We calculated the mean nearest-neighbour distance and density of 9 crystals of four elements with PET-OMat-S+D3(BJ) as implemented in UPET, and the values are collected in the table. Unlike the other columns, the mean atomic mass was derived from the chemical formula rather than from the calculations.

```
crystal	structure	mean atomic mass (u)	mean nearest-neighbour distance (Å)	density (g/cm³)
ZrSnSeS3	P3m1	64	2.59	4.67
In4BSb3As2	Cm	99	2.49	5.76
Bi3Sb3Te5Se4	Cm	130	2.94	7.05
Na2WSnO6	R-3	44	2.03	6.18
GaIn2Se2S	Cm	82	2.53	5.05
LaSc6InN8	C2/m	40	2.22	5.33
Ga2AgAuS4	P222_1	72	2.34	5.63
MgZrAl2O6	P4/mmm	27	1.96	4.61
In3Sb3Te8Se	Cm	121	2.93	6.68
```

On the whole, the density and the mean atomic mass rose together: crystals whose density was higher mostly also had a higher mean atomic mass. An exception was Na2WSnO6, whose density of 6.18 g/cm³ exceeded the 5.05 g/cm³ of GaIn2Se2S, while its mean atomic mass of 44 u was lower than the 82 u of GaIn2Se2S. The lower density of GaIn2Se2S compared with Na2WSnO6, despite its heavier atoms, is explained by the volume per atom: 26.82 Å³ for GaIn2Se2S against 11.95 Å³ for Na2WSnO6. Grouping the crystals showed that the 3 that contain antimony had an average density of 6.50 g/cm³, while the remaining ones had an average of 5.25 g/cm³. With 7.05 g/cm³, Bi3Sb3Te5Se4 showed the highest density of all entries. At the other end, the density of MgZrAl2O6 was 4.61 g/cm³.